## Computed minimum direct gap, mean nearest-neighbour distance and density for a set of crystals that contain tin

The table lists the minimum direct gap, mean nearest-neighbour distance and density of 8 crystals that contain tin, calculated with LDA in the unnamed code. Mean atomic mass comes from the formula alone, not from the calculations.

```
crystal,structure,mean atomic mass (u),minimum direct gap (eV),mean nearest-neighbour distance (Å),density (g/cm³)
SiGe2SnO8,C2/m,35.00,2.165,1.829,6.20
SrAl2SnO6,I-42m,35.63,1.026,1.962,5.92
GeSnO4,P-3m1,42.56,2.316,2.003,5.91
Tl4GeSnF12,P-3m1,68.71,4.053,2.093,7.61
Sr2HfSnO6,C2/m,56.84,4.391,2.127,7.27
CdSnO2,P4mm,65.78,0.975,2.170,6.81
HfSnO4,P4/mmm,60.20,0.775,2.175,9.45
BaSnO3,cubic perovskite,60.81,1.615,2.210,7.42
```

Where the density is higher, the mean nearest-neighbour distance is mostly larger too. SiGe2SnO8 and GeSnO4 do not fit. The density is higher for SiGe2SnO8 (6.20 g/cm³ against 5.91 g/cm³), while the mean nearest-neighbour distance of SiGe2SnO8 is smaller (1.829 Å against 2.003 Å). Of all entries, HfSnO4 has the highest density, at 9.45 g/cm³, and GeSnO4 the lowest, at 5.91 g/cm³.

Calculations with LDA usually underestimate volumes slightly. The densities are therefore slightly too high.